### Volume per atom and formation energy in crystals of three elements

The table lists the volume per atom and formation energy of 9 crystals of three elements, calculated with r2SCAN in GPAW.

<table>
<tr><th>crystal</th><th>volume per atom (Å³)</th><th>formation energy (eV/atom)</th></tr>
<tr><td>NbSiC (P4/nmm)</td><td>11.872</td><td>-0.1076</td></tr>
<tr><td>AgBiTe2 (R-3m)</td><td>29.513</td><td>-0.1791</td></tr>
<tr><td>Hf2GeC (Imm2)</td><td>15.348</td><td>-0.1866</td></tr>
<tr><td>TiWSi2 (Pmm2)</td><td>14.586</td><td>-0.2570</td></tr>
<tr><td>YAl8Cu4 (I4/mmm)</td><td>15.035</td><td>-0.3450</td></tr>
<tr><td>Ru2SiGe (Heusler)</td><td>13.043</td><td>-0.4098</td></tr>
<tr><td>SrAl2P2 (P6_3/mmc)</td><td>22.861</td><td>-0.8679</td></tr>
<tr><td>TaWO4 (Cmmm)</td><td>11.359</td><td>-2.3686</td></tr>
<tr><td>HfWO5 (I4mm)</td><td>19.213</td><td>-2.7382</td></tr>
</table>

Among the crystals listed, the formation energy gives no clear indication of the volume per atom. The 3 crystals that contain silicon have a mean volume per atom of 13.167 Å³, the others a mean of 18.888 Å³.